Computed volume per atom and longitudinal speed of sound for crystals that contain germanium

Calculations with MACE-MPA-0 in MACE supply the volume per atom and longitudinal speed of sound of 8 crystals that contain germanium, which the following table sets side by side.

```
crystal                volume per atom (Å³)  longitudinal speed of sound (km/s)
Si5GePb2 (Cm)                          25.3                                3.71
HfPtGe (half-Heusler)                  19.6                                4.30
GeSn4C3 (P-43m)                        19.2                                4.92
ZrHfSi2Ge2 (C2)                        17.0                                5.54
HfNiGe2 (Pmn2_1)                       16.2                                3.86
Ru3Ge (P6_3/mmc)                       14.1                                5.63
ZrGeO4 (P2/c)                          12.8                                6.35
Li8SiGeO8 (Amm2)                        9.8                                7.68
```

No crystal here has a volume per atom above that of Si5GePb2, 25.3 Å³, and none falls below that of Li8SiGeO8, 9.8 Å³. Where the volume per atom is larger, the longitudinal speed of sound tends to be lower. The trend does not hold for GeSn4C3 and HfNiGe2. The volume per atom of GeSn4C3 (19.2 Å³) exceeds that of HfNiGe2 (16.2 Å³), while the longitudinal speed of sound of GeSn4C3 (4.92 km/s) is higher than the 3.86 km/s of HfNiGe2.